For 7 crystals that contain aluminium, the table gives the minimum direct gaps. The calculations used WC as implemented in Quantum ESPRESSO. The crystal structures had been relaxed beforehand with PBEsol. Unlike the other columns, the mean atomic mass comes from the formula, not from the calculations.

| crystal | structure | mean atomic mass (u) | minimum direct gap (eV) |
|---|---|---|---|
| AlGaIn2N4 | P3m1 | 48 | 0.479 |
| Al7As2P3N2 | Cm | 33 | 0.849 |
| AlCuTe2 | I-42d | 86 | 1.119 |
| AlSb | zinc blende | 74 | 1.435 |
| Al2MoO6 | P-31m | 27 | 2.200 |
| ScAlGa2O6 | R3 | 31 | 3.743 |
| Al2O3 | C2/m | 20 | 4.816 |

There is a tendency for the minimum direct gap to decrease as the mean atomic mass increases. An exception is AlCuTe2. Its mean atomic mass is higher than that of AlGaIn2N4 (86 u against 48 u), but its minimum direct gap is larger: 1.119 eV against 0.479 eV. AlSb and Al7As2P3N2 likewise depart from the trend. Of the two, AlSb has the higher mean atomic mass (74 u and 33 u). The minimum direct gap of AlSb (1.435 eV) is nonetheless larger than that of Al7As2P3N2 (0.849 eV).